# Crystals of space group P6mm compared by mean nearest-neighbour distance and elastic constant C13

Each row is one of 8 crystals of space group P6mm. The columns give mean nearest-neighbour distance and elastic constant C13. Every value was calculated with PET-OMat-S, using UPET.

```
crystal      mean nearest-neighbour distance (Å)  C13 (GPa)
Sr2Zn5Ag5                                  2.801      44.10
YHf3Mn3Ge6                                 2.614      96.15
YTa3Mn3Ge6                                 2.605      78.18
YV3Mn3Ge6                                  2.570      70.12
ZrCo6SiGe5                                 2.443      93.90
HfCo6SiGe5                                 2.441      96.23
TiCo6Si3Ge3                                2.382     104.82
VCo6Si3Ge3                                 2.378     106.50
```

Sr2Zn5Ag5 has the largest mean nearest-neighbour distance in the table: 2.801 Å. VCo6Si3Ge3 has the smallest: 2.378 Å. Sorting by elastic constant C13 roughly reverses the order by mean nearest-neighbour distance. The crystals with a higher elastic constant C13 mostly show a smaller mean nearest-neighbour distance. YHf3Mn3Ge6 and YV3Mn3Ge6 form an exception. YHf3Mn3Ge6 has a higher elastic constant C13 (96.15 GPa against 70.12 GPa). Its mean nearest-neighbour distance is larger all the same (2.614 Å against 2.570 Å).